### Computed volume per atom, formation energy and net spin moment per atom of selected crystals of space group R-3m

Listed here are 9 crystals of space group R-3m together with their volume per atom, formation energy and net spin moment per atom, each obtained from a PBE+U calculation in VASP 6.6.1.

```json
[
  {"crystal": "V3MnCu4O8", "volume per atom (Å³)": 10.5, "formation energy (eV/atom)": -1.517, "net moment per atom (μB)": 0.098},
  {"crystal": "Rb2Mn3SnF12", "volume per atom (Å³)": 18.7, "formation energy (eV/atom)": -2.964, "net moment per atom (μB)": 0.278},
  {"crystal": "Na3CrNi3O8", "volume per atom (Å³)": 11.1, "formation energy (eV/atom)": -1.492, "net moment per atom (μB)": 0.333},
  {"crystal": "Li2Ni3ReO8", "volume per atom (Å³)": 10.8, "formation energy (eV/atom)": -1.670, "net moment per atom (μB)": 0.357},
  {"crystal": "MnCr3Co2O8", "volume per atom (Å³)": 10.9, "formation energy (eV/atom)": -2.041, "net moment per atom (μB)": 0.500},
  {"crystal": "K3Co2NiF9", "volume per atom (Å³)": 15.1, "formation energy (eV/atom)": -2.634, "net moment per atom (μB)": 0.533},
  {"crystal": "Rb4Fe3HgF12", "volume per atom (Å³)": 17.6, "formation energy (eV/atom)": -2.631, "net moment per atom (μB)": 0.600},
  {"crystal": "Mn3NiCu2O8", "volume per atom (Å³)": 10.7, "formation energy (eV/atom)": -1.561, "net moment per atom (μB)": 0.786},
  {"crystal": "Mn3Cu2SbO8", "volume per atom (Å³)": 11.9, "formation energy (eV/atom)": -1.668, "net moment per atom (μB)": 0.857}
]
```

Taken as a whole, the table shows a tendency for the formation energy to be lower in crystals whose volume per atom is larger. Na3CrNi3O8 goes against this trend. Its volume per atom is larger than that of Li2Ni3ReO8, 11.1 Å³ against 10.8 Å³. Yet its formation energy is higher, −1.492 eV/atom against −1.670 eV/atom.

Among the 6 crystals that contain oxygen, the volume per atom averages 11.0 Å³, while the others average 17.1 Å³. At 18.7 Å³, the volume per atom of Rb2Mn3SnF12 is the largest listed here. The smallest value, 10.5 Å³, is that of V3MnCu4O8.